We calculate formation energy and volume per atom for 9 crystals of space group Cm that contain sulfur with r2SCAN+D3(BJ), running the unnamed code, and list the results below. Unlike the other columns, the mean atomic mass is read off the formula rather than computed. The calculations say nothing about whether all these crystals can be made. Some exist only on paper.

```
crystal         mean atomic mass (u)  formation energy (eV/atom)  volume per atom (Å³)
AlGa2Ag3Se3S3                     69                       -0.30                  22.2
Al2Ga4Tl6Se9S3                    99                       -0.46                  27.0
Si2TeS3                           47                       -0.61                  27.8
WMo3Se4S4                         76                       -0.89                  19.3
NbReMoS6                          63                       -1.07                  18.1
NbW2S6                            73                       -1.09                  18.3
ZrHf3Te3Se3S2                    109                       -1.42                  26.9
Zr3TiSe4S4                        64                       -1.64                  23.5
Hf3SeS5                           86                       -1.83                  22.9
```

AlGa2Ag3Se3S3 has the highest formation energy in the table, at -0.30 eV/atom, and Hf3SeS5 the lowest, at -1.83 eV/atom. In this table the mean atomic mass and the formation energy show no clear relation.